## Crystals that contain palladium, mean nearest-neighbour distance, formation energy and density from calculation

For 11 crystals that contain palladium, mean nearest-neighbour distance, formation energy and density were computed at the r2SCAN level using VASP and are summarized in the table.

| crystal | mean nearest-neighbour distance (Å) | formation energy (eV/atom) | density (g/cm³) |
|---|---|---|---|
| Pd2Ir3RuSi3 (Amm2) | 2.3923 | -0.4791 | 12.70 |
| LiGaPdCl6 (P-31c) | 2.4078 | -1.1014 | 3.64 |
| AlCuPd2 (Heusler) | 2.6045 | -0.6363 | 9.26 |
| CuAu3Pd (P3m1) | 2.6178 | 0.1590 | 13.90 |
| AlPd (CsCl type) | 2.6431 | -0.9020 | 7.79 |
| MnFe2PdPt2 (P4/mmm) | 2.6766 | -0.3602 | 12.91 |
| ZrTi3Pd4Sn4 (P-43m) | 2.6837 | -0.6908 | 7.81 |
| Y3Al3Ni2Pd (P-6) | 2.6955 | -0.7255 | 5.66 |
| MnCoPd6 (P4/mmm) | 2.7260 | -0.1935 | 10.72 |
| PdPt (P-3m1) | 2.7368 | 0.0297 | 16.44 |
| Cs2Pd2PtSe4 (Fmmm) | 2.7696 | -0.8660 | 6.15 |

CuAu3Pd has the highest formation energy in the table (0.1590 eV/atom), and LiGaPdCl6 has the lowest formation energy (-1.1014 eV/atom). In most cases the density is higher where the formation energy is higher. Compared with AlPd, Y3Al3Ni2Pd has a higher formation energy (-0.7255 eV/atom against -0.9020 eV/atom), while its density is lower (5.66 g/cm³ against 7.79 g/cm³).